# The density of states near the Fermi level and net spin moment per atom of crystals of space group P2/m as calculated

Listed here are the density of states near the Fermi level and net spin moment per atom of 9 crystals of space group P2/m, each value calculated with PBE in CP2K 2026.2. The structures used here were relaxed beforehand with PBEsol.

```
crystal	DOS within 0.2 eV of the Fermi level (states/eV per atom)	net moment per atom (μB)
MnFeB8	0.18	0.05
VPtTe4	0.55	0.28
MnCrB8	0.15	0.07
FeNiP4	0.17	0.10
VFeB8	0.26	0.00
Co2PtRh	1.21	1.19
MnCoSb4	0.42	0.33
ZrTi2VN4	0.40	0.11
Fe4Ni5Pt	0.70	1.46
```

In this table the largest net spin moment per atom belongs to Fe4Ni5Pt, with 1.46 μB, and the smallest net spin moment per atom to VFeB8, with 0.00 μB. I find that a larger net spin moment per atom usually goes with a higher density of states near the Fermi level here.

I note MnCrB8 and VFeB8 as one departure from the rule. The net spin moment per atom of MnCrB8 (0.07 μB) is larger than that of VFeB8 (0.00 μB), and still its density of states near the Fermi level, 0.15 states/eV per atom, is lower than 0.26 states/eV per atom. The 3 crystals that contain platinum have a mean net spin moment per atom of 0.98 μB, the others one of 0.11 μB.